### Table of band gap, volume per atom and density for crystals that contain iodine

This table gives band gap, volume per atom and density for 11 crystals that contain iodine. They were computed in the unnamed code at the PBEsol level. The column of mean atomic mass is derived from the formula alone and involves no calculation.

```
crystal             mean atomic mass (u)  band gap (eV)  volume per atom (Å³)  density (g/cm³)
Cs2WI6 (Fm-3m)                       135            0.0                  39.4            5.668
ScGeSe2I (I-4m2)                      80            0.9                  29.4            4.552
Cs2PtI6 (Fm-3m)                      136            0.4                  39.8            5.661
K2ICl (P4/mmm)                        60            4.2                  37.6            2.657
Cs2AuSbI6 (P4/mmm)                   135            0.0                  41.1            5.443
In4Sb3I3 (P2/m)                      121            0.0                  33.1            6.043
AgIO4 (I4_1/a)                        50            0.0                  13.7            6.051
MgHf2IN3 (P4/mmm)                     79            0.0                  14.7            8.873
BaBiIO2 (Cmcm)                       101            2.9                  24.5            6.855
Cs3KI2Br2 (R-3m)                     106            3.8                  47.6            3.713
Cs2GePbIBr5 (I4mm)                   107            0.9                  37.7            4.724
```

- Cs3KI2Br2 has the largest volume per atom, 47.6 Å³, while AgIO4 has the smallest, 13.7 Å³.
- Where the volume per atom is larger, the mean atomic mass is mostly higher too.
- K2ICl departs from this pattern relative to BaBiIO2. Its volume per atom is larger, 37.6 Å³ against 24.5 Å³, while its mean atomic mass is lower, 60 u against 101 u.
- K2ICl and Cs2GePbIBr5 show that a similar volume per atom need not mean a similar mean atomic mass. The volumes per atom are 37.6 Å³ and 37.7 Å³, the mean atomic masses 60 u and 107 u.